What follows is a table of 16 crystals of space group R-3 that contain oxygen together with their volume per atom and maximum atomic spin moment. The values are not measured but calculated, using PBE+U as implemented in VASP 6.6.1.

| crystal | volume per atom (Å³) | max. spin moment of an atom (μB) |
|---|---|---|
| LuVB2O6 | 10.35 | 1.91 |
| V4Cu3AuO12 | 10.12 | 1.07 |
| FeAg2C2O6 | 11.83 | 3.77 |
| ZrFeO3 | 12.25 | 3.75 |
| Rb2MnI6O18 | 16.86 | 3.15 |
| SrMn2Ni2O8 | 12.02 | 1.85 |
| SrFe2P2O8 | 12.06 | 3.77 |
| LiCr8O13 | 11.12 | 2.91 |
| Ba2CoB6O12 | 11.90 | 2.77 |
| TlNiSbO4 | 17.41 | 1.79 |
| KCoSbO4 | 17.34 | 2.72 |
| Ba2MnB6O12 | 12.29 | 4.66 |
| BaMn6CoO12 | 10.76 | 3.97 |
| V3Mn4PbO12 | 11.01 | 4.51 |
| La2CrNiO6 | 12.06 | 1.94 |
| BaCrB2O6 | 12.42 | 2.62 |

If one sets the volume per atom against the maximum atomic spin moment, no consistent pattern emerges for these crystals.